Listed here are 12 crystals that contain iridium with their formation energy, volume per atom and density. All values were calculated with BEEF-vdW in VASP.

| crystal | structure | formation energy (eV/atom) | volume per atom (Å³) | density (g/cm³) |
|---|---|---|---|---|
| Cu2Ir | CdI2 type | 0.0609 | 13.3 | 13.3 |
| Ga4FeIr3 | Im-3m | -0.2997 | 13.9 | 13.6 |
| AlGaIr2 | P4/mmm | -0.6577 | 14.1 | 14.2 |
| V3Ir4W | Imm2 | -0.4189 | 14.3 | 16.0 |
| TiIr3 | Cu3Au type | -0.7069 | 14.6 | 17.7 |
| VIr2W | Imma | -0.3198 | 14.7 | 17.5 |
| PtIrSi2 | Pmc2_1 | -0.6765 | 15.0 | 12.3 |
| PtIrMo6 | Pm-3 | -0.0738 | 15.7 | 12.7 |
| Ti3Ir | Pm-3n | -0.5514 | 15.8 | 8.8 |
| Al4CuIr | P4/mmm | -0.4100 | 16.8 | 6.0 |
| Al4CuIr | Pmmn | -0.4093 | 16.8 | 6.0 |
| Al2Ir | antifluorite | -0.6818 | 17.1 | 8.0 |

There is a tendency for the density to be lower where the volume per atom is larger. This does not hold for TiIr3 and Cu2Ir. The volume per atom of TiIr3 is larger (14.6 Å³ against 13.3 Å³), while its density is higher (17.7 g/cm³ against 13.3 g/cm³).

The higher density of TiIr3 comes from the mean atomic mass, 156.13 u compared with 106.44 u for Cu2Ir. This outweighs its larger volume per atom. Taking only the 4 crystals that contain aluminium, the mean density comes to 8.6 g/cm³. The remaining crystals give 14.0 g/cm³.